### Density and mean nearest-neighbour distance of crystals of space group Pm

Calculations with PET-OMAD-S in UPET gave the density and mean nearest-neighbour distance of the 10 crystals of space group Pm listed here. Mean atomic masses were taken from the formulas and did not come from the calculations.

<table>
<tr><th>crystal</th><th>density (g/cm³)</th><th>mean nearest-neighbour distance (Å)</th><th>mean atomic mass (u)</th></tr>
<tr><td>GaIn3N4</td><td>6.766</td><td>2.052</td><td>59</td></tr>
<tr><td>AlGaIn6N8</td><td>6.488</td><td>2.059</td><td>56</td></tr>
<tr><td>Al2Ga2P3N</td><td>3.507</td><td>2.151</td><td>38</td></tr>
<tr><td>Si4Ge3C</td><td>3.926</td><td>2.190</td><td>43</td></tr>
<tr><td>SiGe5P8</td><td>3.437</td><td>2.314</td><td>46</td></tr>
<tr><td>Al5GaP6</td><td>2.648</td><td>2.365</td><td>33</td></tr>
<tr><td>TiCo2IrSi4</td><td>7.937</td><td>2.400</td><td>59</td></tr>
<tr><td>SiGe10Sn4C</td><td>5.475</td><td>2.403</td><td>78</td></tr>
<tr><td>AlGa2InAs3P</td><td>4.774</td><td>2.434</td><td>67</td></tr>
<tr><td>AlCu2Ag</td><td>7.979</td><td>2.565</td><td>65</td></tr>
</table>

As a tendency, the density was higher for crystals with a higher mean atomic mass. Against this tendency, the density of SiGe10Sn4C (5.475 g/cm³) was lower than that of TiCo2IrSi4 (7.937 g/cm³), even though its mean atomic mass was higher (78 u against 59 u). The lower density of SiGe10Sn4C compared with TiCo2IrSi4, despite its heavier atoms, came from its larger volume per atom: 23.530 Å³ against 12.299 Å³. AlCu2Ag had the highest density in the table (7.979 g/cm³), and Al5GaP6 had the lowest density (2.648 g/cm³). Averaged over the 4 crystals that contain phosphorus, the density was 3.591 g/cm³. For the remaining crystals the mean was 6.428 g/cm³.